Table of density and volume per atom for crystals of space group Im-3m

Listed below are the density and volume per atom of 13 crystals of space group Im-3m. The numbers come from calculations with PBE as the method and the unnamed code as the code. Unlike the other columns, the mean atomic mass needs no calculation. It is fixed by the chemical formula.

| crystal | density (g/cm³) | mean atomic mass (u) | volume per atom (Å³) |
|---|---|---|---|
| W3Si | 13.63 | 144.9 | 17.6 |
| In4Ru | 7.51 | 112.1 | 24.8 |
| La4H | 6.47 | 111.3 | 28.6 |
| Cs3N | 3.86 | 103.2 | 44.4 |
| CdBr6 | 3.73 | 84.5 | 37.7 |
| GaSe3 | 5.77 | 76.7 | 22.1 |
| Ru4Si3 | 8.44 | 69.8 | 13.7 |
| Mg4Sn | 2.39 | 43.2 | 30.0 |
| CdF3 | 5.44 | 42.4 | 12.9 |
| GaS3 | 3.93 | 41.5 | 17.5 |
| GaO3 | 5.42 | 29.4 | 9.0 |
| Li5Ti3 | 2.22 | 22.3 | 16.6 |
| CuH3 | 4.61 | 16.6 | 6.0 |

- The largest volume per atom in this set belongs to Cs3N (44.4 Å³) and the smallest to CuH3 (6.0 Å³).
- Crystals with a larger volume per atom tend to have a higher mean atomic mass as well.
- The volume per atom of CdBr6 is larger than that of W3Si, 37.7 Å³ compared with 17.6 Å³, and still its mean atomic mass is lower: 84.5 u for CdBr6, 144.9 u for W3Si.
- The comparison of Cs3N with In4Ru shows yet another exception of the same kind. With 44.4 Å³, Cs3N has the larger volume per atom (against 24.8 Å³ for In4Ru), and still its mean atomic mass, 103.2 u, is lower than the 112.1 u obtained for In4Ru.
- For GaO3 9.0 Å³, GaS3 17.5 Å³, GaSe3 22.1 Å³, each step down the group brings an increase in volume per atom.